Calculated data: band gap and mean nearest-neighbour distance of 15 crystals of space group Pmn2_1. Method: LDA. Program: CP2K. Mean atomic mass does not depend on the calculations. The formula fixes it.

```json
[
  {"crystal": "SnSiO4", "band gap (eV)": 2.307, "mean atomic mass (u)": 35.1, "mean nearest-neighbour distance (Å)": 1.8409},
  {"crystal": "GeSnO4", "band gap (eV)": 1.275, "mean atomic mass (u)": 42.6, "mean nearest-neighbour distance (Å)": 1.9154},
  {"crystal": "Al2PN", "band gap (eV)": 0.240, "mean atomic mass (u)": 24.7, "mean nearest-neighbour distance (Å)": 2.0000},
  {"crystal": "AlGaPN", "band gap (eV)": 0.000, "mean atomic mass (u)": 35.4, "mean nearest-neighbour distance (Å)": 2.0079},
  {"crystal": "PbO", "band gap (eV)": 1.575, "mean atomic mass (u)": 111.6, "mean nearest-neighbour distance (Å)": 2.1929},
  {"crystal": "Al3AsP2", "band gap (eV)": 1.201, "mean atomic mass (u)": 36.3, "mean nearest-neighbour distance (Å)": 2.3629},
  {"crystal": "Si3Sn", "band gap (eV)": 0.182, "mean atomic mass (u)": 50.7, "mean nearest-neighbour distance (Å)": 2.3772},
  {"crystal": "FeSbAs", "band gap (eV)": 0.000, "mean atomic mass (u)": 84.2, "mean nearest-neighbour distance (Å)": 2.3893},
  {"crystal": "ZrVSi2", "band gap (eV)": 0.000, "mean atomic mass (u)": 49.6, "mean nearest-neighbour distance (Å)": 2.4727},
  {"crystal": "GaInAs2", "band gap (eV)": 0.000, "mean atomic mass (u)": 83.6, "mean nearest-neighbour distance (Å)": 2.4755},
  {"crystal": "TiAl2Cu", "band gap (eV)": 0.000, "mean atomic mass (u)": 41.3, "mean nearest-neighbour distance (Å)": 2.5544},
  {"crystal": "Zr2SiAs", "band gap (eV)": 0.000, "mean atomic mass (u)": 71.4, "mean nearest-neighbour distance (Å)": 2.6407},
  {"crystal": "Cd2TeSe", "band gap (eV)": 0.306, "mean atomic mass (u)": 107.8, "mean nearest-neighbour distance (Å)": 2.6585},
  {"crystal": "ZrTiSn2", "band gap (eV)": 0.000, "mean atomic mass (u)": 94.1, "mean nearest-neighbour distance (Å)": 2.7655},
  {"crystal": "CuAg2Sn", "band gap (eV)": 0.000, "mean atomic mass (u)": 99.5, "mean nearest-neighbour distance (Å)": 2.7867}
]
```

CuAg2Sn has the largest mean nearest-neighbour distance in the table, 2.7867 Å. SnSiO4 has the smallest mean nearest-neighbour distance, 1.8409 Å. Mean atomic mass and mean nearest-neighbour distance tend to rise together. Where the mean atomic mass is higher, the mean nearest-neighbour distance is mostly larger. PbO goes against this: its mean atomic mass is higher than that of TiAl2Cu (111.6 u against 41.3 u), yet its mean nearest-neighbour distance is smaller (2.1929 Å against 2.5544 Å).

Band gaps from LDA are usually smaller than measured ones.